For 8 crystals that contain nitrogen, we calculated the density and volume per atom with PBE, using VASP 6.6.1, and the results are collected in the table below. No calculation is needed for the mean atomic mass, which follows from the formula of each crystal.

| crystal | density (g/cm³) | volume per atom (Å³) | mean atomic mass (u) |
|---|---|---|---|
| B2SbN (P3m1) | 5.34 | 12.229 | 39.35 |
| HfAlN2F (P-6m2) | 7.18 | 11.680 | 50.50 |
| Zr2PN (R-3m) | 6.20 | 15.226 | 56.86 |
| In2PN (Pmc2_1) | 5.49 | 20.757 | 68.66 |
| Ta2NbVN4 (Amm2) | 11.18 | 10.430 | 70.22 |
| Zr2HfTaN4 (P4mm) | 10.65 | 11.655 | 74.74 |
| La2PN (R-3m) | 5.88 | 22.793 | 80.70 |
| Ta2CN (Imm2) | 14.31 | 11.251 | 96.98 |

- The values of the volume per atom span from 10.430 Å³, found for Ta2NbVN4, to 22.793 Å³, found for La2PN.
- The volume per atom and the density largely run against each other, so a larger volume per atom mostly comes with a lower density.
- The trend does not hold for La2PN and B2SbN. Although the volume per atom of La2PN, 22.793 Å³, is larger than that of B2SbN, 12.229 Å³, its density is higher, at 5.88 g/cm³ against 5.34 g/cm³.
- The higher density of La2PN compared with B2SbN, despite its larger volume per atom, follows from its mean atomic mass of 80.70 u, which exceeds the 39.35 u of B2SbN.
- Of the entries, 3 crystals contain phosphorus, and their mean volume per atom is 19.592 Å³, whereas the remaining crystals average 11.449 Å³.